We calculated the effective hole mass and Young's modulus of 6 crystals of space group P2_1 with PBE, using the unnamed code, and collected the results in the table.

```
crystal    hole mass (mₑ)  Young's modulus (GPa)
ZrSiN2O              2.90                  101.5
HfSiN2O              2.79                  110.4
YNbO4                1.98                  178.1
YTaO4                1.85                  206.0
Zr2TeSO2             0.67                  108.3
Ca2YInTe5            0.31                   34.5
```

Start with the extremes: the effective hole mass is largest for ZrSiN2O, at 2.90 mₑ, and smallest for Ca2YInTe5, at 0.31 mₑ. The Young's modulus does not follow the effective hole mass in any clear way here.